# Table of density, mean nearest-neighbour distance and density of states near the Fermi level for crystals that contain platinum

This table covers 9 crystals that contain platinum. For each crystal it gives density, mean nearest-neighbour distance and density of states near the Fermi level. The values come from PBEsol calculations run in VASP 6.6.1.

```
crystal     structure  density (g/cm³)  mean nearest-neighbour distance (Å)  DOS within 0.2 eV of the Fermi level (states/eV per atom)
PtRu7            Fmm2             13.9                                2.633                                                       0.85
Ta6PtRh        P4/mmm             17.1                                2.756                                                       0.82
Al3NiPtMo        Amm2              8.7                                2.596                                                       0.69
CoPtAsP          Pmm2             10.3                                2.360                                                       0.60
CoNiPtSi3        Pmm2              8.2                                2.318                                                       0.55
CdAuPdPt         P2/m             15.7                                2.819                                                       0.49
PdPtSbP          P3m1             10.4                                2.580                                                       0.47
Pt4SiGe          C2/m             15.4                                2.457                                                       0.25
Al4NiCu2Pt     P4/mmm              7.8                                2.546                                                       0.23
```

The mean nearest-neighbour distance and the density mostly rise together. Where the mean nearest-neighbour distance is larger, the density is usually higher too. Compare Al3NiPtMo with Pt4SiGe. The mean nearest-neighbour distance is 2.596 Å for Al3NiPtMo and 2.457 Å for Pt4SiGe, so it is larger for Al3NiPtMo. The density is 8.7 g/cm³ for Al3NiPtMo and 15.4 g/cm³ for Pt4SiGe, which is lower for Al3NiPtMo. Another exception is Al4NiCu2Pt compared with CoPtAsP. Al4NiCu2Pt has the larger mean nearest-neighbour distance, at 2.546 Å against 2.360 Å. Its density is nonetheless lower, at 7.8 g/cm³ against 10.3 g/cm³. Of the crystals in the table, 3 contain nickel. Their mean density is 8.2 g/cm³. For the rest the mean is 13.8 g/cm³. The highest density in the table is that of Ta6PtRh, 17.1 g/cm³. The lowest is that of Al4NiCu2Pt, 7.8 g/cm³.